Formation energy and band gap of crystals of space group I-42m

Using PBEsol in VASP, we obtained the formation energy and band gap of 13 crystals of space group I-42m. The table shows them. The mean atomic mass is not a calculated result. It follows from the formula. PBEsol band gaps are usually lower than experimental ones.

| crystal | mean atomic mass (u) | formation energy (eV/atom) | band gap (eV) |
|---|---|---|---|
| Hf3SiO8 | 57.6 | -3.45 | 4.539 |
| Sc2ZrPbO6 | 48.4 | -2.89 | 2.695 |
| TaSbO4F2 | 50.6 | -2.22 | 1.922 |
| TaNb3Ga4O16 | 41.4 | -2.40 | 1.808 |
| Zr3HfS8 | 59.1 | -1.40 | 0.823 |
| TiCdCu2S4 | 52.0 | -0.72 | 0.679 |
| Cu2HgSiS4 | 60.5 | -0.44 | 0.501 |
| Zn2InAgSe4 | 83.7 | -0.51 | 0.400 |
| MgZnHg2Se4 | 100.8 | -0.55 | 0.291 |
| KYPb2O6 | 63.8 | -1.64 | 0.000 |
| BaRu2PbO6 | 64.3 | -1.44 | 0.000 |
| MnCu2SnS4 | 53.6 | -0.41 | 0.000 |
| MnCu2SnTe4 | 101.4 | -0.07 | 0.000 |

- The 6 crystals that contain oxygen have a mean band gap of 1.827 eV. The others have a mean of 0.385 eV.
- In most cases, a larger band gap goes with a lower formation energy.
- An exception is Cu2HgSiS4. Its band gap of 0.501 eV is larger than the 0.000 eV of KYPb2O6. Its formation energy of -0.44 eV/atom is higher than the -1.64 eV/atom of KYPb2O6.